The values of transverse speed of sound and effective electron mass below were calculated, not measured. They cover 8 crystals that contain calcium and were obtained with PBE in CP2K 2026.2.

```
crystal                    transverse speed of sound (km/s)  electron mass (mₑ)
Ca2WSeO8 (I-4)                                        2.668                1.36
CaPbF4 (R-3m)                                         2.210                0.58
SrCaH4 (P4/mmm)                                       3.426                0.52
CaY2Se4 (spinel)                                      1.677                0.49
CaZrSeO2 (P4/mmm)                                     3.660                0.45
CaS (rock salt)                                       3.968                0.42
CaSnO3 (cubic perovskite)                             4.046                0.17
SrCaSn2O6 (Fm-3m)                                     3.868                0.17
```

The 3 crystals that contain selenium have a mean effective electron mass of 0.77 mₑ. The others average 0.37 mₑ. On the whole, the transverse speed of sound drops as the effective electron mass rises. The tendency does not hold for Ca2WSeO8 and CaY2Se4. Ca2WSeO8 has a larger effective electron mass (1.36 mₑ vs. 0.49 mₑ). Its transverse speed of sound is nonetheless higher (2.668 km/s vs. 1.677 km/s).